Formation energy, lattice parameter b and lattice parameter a for a set of crystals of space group P2/m that contain tellurium

Listed below are the formation energy, lattice parameter b and lattice parameter a of 15 crystals of space group P2/m that contain tellurium. None of the values is taken from experiment: each was calculated with rVV10, with the unnamed plane-wave code used for the runs.

| crystal | formation energy (eV/atom) | b (Å) | a (Å) |
|---|---|---|---|
| BiSbTe3 | −0.17 | 4.439 | 7.698 |
| Zr2MoSnTe8 | −0.42 | 3.884 | 7.277 |
| AsPTe3 | 0.10 | 4.083 | 7.090 |
| Al2Si2TeS | −0.47 | 3.905 | 6.698 |
| ZrHfTe2Se2 | −1.04 | 3.904 | 6.583 |
| TiVTe4 | −0.44 | 3.767 | 6.579 |
| TaSnTe4 | −0.18 | 3.894 | 6.474 |
| TiFeTe4 | −0.29 | 3.844 | 6.392 |
| TaMoTe4 | −0.13 | 3.680 | 6.377 |
| HfPtTe4 | −0.45 | 4.081 | 6.335 |
| HfPdTe4 | −0.43 | 4.093 | 6.194 |
| TaPtTe4 | −0.18 | 3.951 | 6.158 |
| PtWTe4 | 0.02 | 3.848 | 5.979 |
| VPtTe4 | −0.25 | 3.935 | 5.946 |
| TiZnTe4 | −0.31 | 3.944 | 5.922 |

The lattice parameter b and the lattice parameter a appear to vary independently of each other in this set.